### Computed electronic permittivity, shear modulus, band gap and volume per atom of crystals of space group Pm

We computed electronic permittivity, shear modulus, band gap and volume per atom with PBEsol in VASP for 16 crystals of space group Pm, and the table gives the results.

```
crystal     electronic relative permittivity  shear modulus (GPa)  band gap (eV)  volume per atom (Å³)
Al2B2PN3                               6.777                110.1          1.127                   9.7
Si7SnC8                                7.563                163.9          1.422                  11.0
BaSr3Br2N2                             5.294                 26.0          1.517                  25.0
SiGe2SnO8                              4.255                129.0          1.728                   9.7
YScAlGaN4                              6.349                 40.4          1.785                  13.1
ZrSiGeSnO8                             4.528                111.8          1.798                  10.5
Ta2NbSbO10                             4.136                 22.9          1.837                  16.5
HfSiGeSnO8                             4.402                118.1          1.968                  10.4
Si2GeSnO8                              4.002                142.8          2.280                   9.3
LaScBr4Cl2                             4.288                  8.8          2.283                  28.9
RbNa3Li4O4                             3.169                 22.2          2.483                  12.3
CaHfTiPbO6                             5.539                 46.9          2.702                  13.0
Si4GeSnN8                              4.742                 82.2          2.744                  11.6
GaAl3N4                                4.837                116.2          3.449                  10.7
Ca2Br3Cl                               3.214                 10.8          4.483                  30.8
MgBe3O4                                3.117                 89.7          5.444                   8.1
```

At one end of the shear modulus range we find Si7SnC8 with 163.9 GPa, and at the other end LaScBr4Cl2 with 8.8 GPa. As a rule, crystals with a larger volume per atom here have a lower shear modulus, though not every pair follows it. The tendency does not hold for Si7SnC8 and MgBe3O4. The volume per atom is 11.0 Å³ for Si7SnC8 and 8.1 Å³ for MgBe3O4, while the shear modulus is 163.9 GPa and 89.7 GPa respectively, so the shear modulus of Si7SnC8 is higher. Among the crystals that contain bromine, 3 in number, the mean shear modulus is 15.2 GPa. For the other crystals it is 92.0 GPa.